Crystals of space group R-3m that contain nitrogen: volume per atom and density

Calculated values of volume per atom and density are given for 6 crystals of space group R-3m that contain nitrogen. The calculations used SevenNet-l3i5 in SevenNet 0.13.0. Mean atomic masses are taken from the formulae, not from the calculations.

| crystal | volume per atom (Å³) | mean atomic mass (u) | density (g/cm³) |
|---|---|---|---|
| Hf3N2 | 13.986 | 112.7 | 13.380 |
| Hf2V3N5 | 9.859 | 58.0 | 9.767 |
| ZrRuN2 | 11.268 | 55.1 | 8.116 |
| GeSnN2 | 12.917 | 54.8 | 7.050 |
| Y3InN4 | 14.366 | 54.7 | 6.322 |
| MgSiN2 | 8.635 | 20.1 | 3.866 |

Y3InN4 has the largest volume per atom (14.366 Å³), while MgSiN2 has the smallest volume per atom (8.635 Å³). In this table the volume per atom and the mean atomic mass show no clear relation.